The table below collects the band gaps for 10 crystals of space group R-3c, computed with HSE06 in the unnamed plane-wave code. For the structures, we used ones already relaxed with r2SCAN, a separate method from the one used here. Keep in mind that the mean atomic mass is not an output of the calculations, because the formula fixes it.

| crystal | mean atomic mass (u) | band gap (eV) |
|---|---|---|
| NbAl5 | 38.0 | 0.00 |
| CaNbO3 | 36.2 | 0.00 |
| Zr3N | 71.9 | 0.00 |
| Al5W | 53.1 | 0.00 |
| Mo2O3 | 48.0 | 0.00 |
| LaAlO3 | 42.8 | 5.31 |
| ScAlO3 | 24.0 | 5.78 |
| Y2O3 | 45.2 | 6.05 |
| YAlO3 | 32.8 | 6.75 |
| Al2O3 | 20.4 | 8.10 |

Look at this series, where one element moves down its group and nothing else changes: ScAlO3 5.78 eV, YAlO3 6.75 eV, LaAlO3 5.31 eV. The band gap goes up at some steps and down at others. As a rough rule in this table, a higher mean atomic mass goes along with a smaller band gap, with some exceptions.

Take Y2O3 and CaNbO3, though. The mean atomic mass of Y2O3 is higher, 45.2 u to 36.2 u, but its band gap, at 6.05 eV, is larger than the 0.00 eV of CaNbO3. Split the table into the 7 crystals that contain oxygen and the others, and the mean band gap is 4.57 eV for the first group and 0.00 eV for the second.